The table below lists the maximum zone-centre phonon frequency without LO shift, minimum optical phonon frequency and volume per atom of 14 crystals of two elements. I calculated all values with optB88-vdW in SIESTA 5.4.2.

```
crystal               max. phonon at Γ, no LO shift (cm⁻¹)  min. optical phonon at Γ (cm⁻¹)  volume per atom (Å³)
BaI2 (R-3m)                                          113.7                             26.6                  49.3
SrSi2 (P4_132)                                       399.4                             54.4                  23.7
Al3Ag (Cu3Au type)                                   252.3                             60.3                  17.4
CuBr (P4/nmm)                                        169.7                             62.2                  22.2
TiPd (Pmma)                                          243.7                             77.8                  15.6
PtS (P4_2/mmc)                                       460.4                             97.6                  19.2
K2Te (antifluorite)                                  111.9                            107.2                  44.7
NaSb (P4/mmm)                                        178.8                            112.9                  26.6
Na2Te (antifluorite)                                 172.8                            141.4                  32.2
MoN (NiAs type)                                      607.6                            147.4                  10.2
ZrN (NiAs type)                                      622.8                            171.6                  12.2
NbP (I4_1md)                                         381.6                            173.8                  16.2
VSi2 (I4/mmm)                                        387.3                            276.1                  13.1
NbN (WC type)                                        537.2                            515.7                  11.0
```

I find the largest volume per atom for BaI2, 49.3 Å³, and the smallest for MoN, 10.2 Å³. Crystals with a higher maximum zone-centre phonon frequency without LO shift mostly have a smaller volume per atom. SrSi2 and TiPd go against this: with 399.4 cm⁻¹ against 243.7 cm⁻¹, SrSi2 has the higher maximum zone-centre phonon frequency without LO shift, while its volume per atom (23.7 Å³) is larger than that of TiPd (15.6 Å³). Comparing PtS with NbP gives another exception. With 460.4 cm⁻¹ against 381.6 cm⁻¹, the maximum zone-centre phonon frequency without LO shift of PtS is higher, whereas its volume per atom is larger: 19.2 Å³ against 16.2 Å³.